**Calculated density of states near the Fermi level and Fermi velocity for crystals of the CdI2 type**

Below, the density of states near the Fermi level and Fermi velocity are listed for 9 crystals of the CdI2 type. These values were obtained from calculations with WC in FLEUR. The calculations were done on structures that had previously been relaxed with PBE. The column with the mean atomic mass is given by the formula alone and is not a calculated result.

| crystal | DOS within 0.2 eV of the Fermi level (states/eV per atom) | mean atomic mass (u) | mean Fermi velocity (×10⁵ m/s) |
|---|---|---|---|
| In2F | 0.32 | 82.9 | 9.650 |
| Ta2N | 0.39 | 125.3 | 6.488 |
| PdTe2 | 0.50 | 120.5 | 6.079 |
| CoSi2 | 0.56 | 38.4 | 4.300 |
| V2N | 0.57 | 38.6 | 3.934 |
| CoGe2 | 0.71 | 68.1 | 3.564 |
| Mg2Co | 0.75 | 35.8 | 3.344 |
| Fe2Ni | 1.00 | 56.8 | 2.945 |
| MnFe2 | 1.28 | 55.5 | 2.703 |

The Fermi velocity is highest for In2F (9.650 ×10⁵ m/s) and lowest for MnFe2 (2.703 ×10⁵ m/s). In this table, the ranking by Fermi velocity is exactly opposite to the ranking by density of states near the Fermi level.